The volume per atom and density shown here for 14 crystals of space group P4/mmm come from LDA calculations run in CP2K. No calculation is needed for the mean atomic mass, since the formula fixes it.

```
crystal     mean atomic mass (u)  volume per atom (Å³)  density (g/cm³)
GaNi6Si                       56                  10.4             9.01
Mg4Sb2Se                      60                  26.3             3.78
GeSnTeS                       88                  24.6             5.93
In2SeS                        85                  22.7             6.23
MgIn                          70                  22.4             5.17
Al2CoAg                       55                  13.2             6.93
SnPbTeS                      121                  27.8             7.25
TiAl3                         32                  15.5             3.44
CaSn3Se2S2                    77                  24.2             5.30
Sc2AsP                        49                  18.4             4.41
LaScAl2O6                     33                   9.8             5.67
CoNi3Sn8                      99                  19.0             8.64
Al2SbP                        52                  19.4             4.43
LaPbS2                       103                  24.7             6.90
```

- Crystals with a larger volume per atom tend to have a higher mean atomic mass as well.
- Mg4Sb2Se doesn't follow this tendency: its volume per atom is larger than that of CoNi3Sn8 (26.3 Å³ against 19.0 Å³), yet its mean atomic mass is lower (60 u against 99 u).
- On average, the volume per atom is 24.8 Å³ for the 5 crystals that contain sulfur and 17.2 Å³ for the rest.
- The largest volume per atom in the table belongs to SnPbTeS, at 27.8 Å³, and the smallest volume per atom belongs to LaScAl2O6, at 9.8 Å³.